For 8 films with (110) faces, we calculated the minimum direct gap and ionisation energy with WC, using SIESTA. The results are collected in the table. Before these calculations, the structures had been relaxed with another method, PBEsol.

| crystal | crystal structure | film | minimum direct gap (eV) | ionisation energy (eV) |
|---|---|---|---|---|
| SnC(110) | zinc blende | 10.7 Å, H-capped | 1.80 | 4.41 |
| TiRhAs(110) | – | 8 Å, As at the surface | 0.17 | 3.99 |
| In2AsP(110) | – | 9 Å, P at the surface | 1.00 | 5.07 |
| AlAs(110) | zinc blende | 6.0 Å | 0.49 | 5.28 |
| ScPdSb(110) | half-Heusler | 4.4 Å | 0.70 | 3.88 |
| HgS(110) | zinc blende | 10.4 Å | 0.77 | 5.31 |
| InAs(110) | zinc blende | 8.6 Å | 0.96 | 4.90 |
| HgSe(110) | zinc blende | 6.6 Å | 0.97 | 5.32 |

In this table, the ionisation energy and the minimum direct gap show no clear relation.